## Crystals that contain caesium and their calculated band gaps

For 15 crystals that contain caesium, I calculated the band gaps with RPBE, using VASP 6.6.1. The values are collected below. The geometries used here come from an earlier relaxation with PBEsol. Unlike the other columns, the mean atomic mass is taken from the formula rather than from any calculation.

```json
[
  {"crystal": "Cs2PtH6 (Fm-3m)", "mean atomic mass (u)": 51.88, "band gap (eV)": 4.054},
  {"crystal": "Cs2AgSbI6 (P4/mmm)", "mean atomic mass (u)": 125.69, "band gap (eV)": 0.000},
  {"crystal": "Cs2AuAsI6 (Fm-3m)", "mean atomic mass (u)": 129.91, "band gap (eV)": 0.000},
  {"crystal": "CsRbPb2I6 (P4/mmm)", "mean atomic mass (u)": 139.42, "band gap (eV)": 1.340},
  {"crystal": "Cs2PbS3 (Cmcm)", "mean atomic mass (u)": 94.87, "band gap (eV)": 0.646},
  {"crystal": "CsAlSiO4 (Pnc2)", "mean atomic mass (u)": 36.00, "band gap (eV)": 4.076},
  {"crystal": "Cs2AuAsF6 (Fm-3m)", "mean atomic mass (u)": 65.17, "band gap (eV)": 0.866},
  {"crystal": "Cs2LiYCl6 (Fm-3m)", "mean atomic mass (u)": 57.44, "band gap (eV)": 5.065},
  {"crystal": "Cs2AuAsBr6 (Fm-3m)", "mean atomic mass (u)": 101.71, "band gap (eV)": 0.000},
  {"crystal": "CsTiI3 (cubic perovskite)", "mean atomic mass (u)": 112.30, "band gap (eV)": 0.000},
  {"crystal": "Cs2SnBr6 (Fm-3m)", "mean atomic mass (u)": 95.99, "band gap (eV)": 1.476},
  {"crystal": "Cs2PbTe3 (Cmcm)", "mean atomic mass (u)": 142.64, "band gap (eV)": 0.000},
  {"crystal": "CsTiICl2 (P4/mmm)", "mean atomic mass (u)": 75.72, "band gap (eV)": 0.000},
  {"crystal": "CsAlSiO4 (Pna2_1)", "mean atomic mass (u)": 36.00, "band gap (eV)": 5.032},
  {"crystal": "Cs2Zn3GeAs4 (C222)", "mean atomic mass (u)": 83.43, "band gap (eV)": 0.000}
]
```

There is a general tendency for the band gap to be smaller in crystals whose mean atomic mass is higher, with some departures. An exception is CsRbPb2I6: its mean atomic mass (139.42 u) is higher than that of CsTiICl2 (75.72 u), yet its band gap (1.340 eV) is larger than that of CsTiICl2 (0.000 eV). Averaged over the 5 crystals that contain iodine, the band gap is 0.268 eV. For the rest of the table the mean is 2.122 eV. Some of the crystals considered exist only on paper, and calculations of this type do not indicate which of them can be made.